### Crystals of space group R3m: formation energy and minimum optical phonon frequency

This table holds formation energy and minimum optical phonon frequency of 7 crystals of space group R3m. Each value is a SevenNet-l3i5 result from SevenNet 0.13.0.

| crystal | formation energy (eV/atom) | min. optical phonon at Γ (cm⁻¹) |
|---|---|---|
| MgCdTe2 | −0.6752 | 30.8 |
| MgZnTe2 | −0.6702 | 39.3 |
| MgHgTe2 | −0.5168 | 28.1 |
| HfSiC2 | −0.0315 | 141.0 |
| Cu2AgPt | 0.0061 | 50.5 |
| Si3Ge | 0.0123 | 111.4 |
| Si9Sn7 | 0.1734 | 24.1 |

Of all entries, HfSiC2 shows the highest minimum optical phonon frequency (141.0 cm⁻¹) and Si9Sn7 the lowest (24.1 cm⁻¹). No clear link between formation energy and minimum optical phonon frequency appears here. Of the crystals listed, 3 contain silicon. For them the minimum optical phonon frequency averages 92.2 cm⁻¹. The remaining crystals average 37.2 cm⁻¹.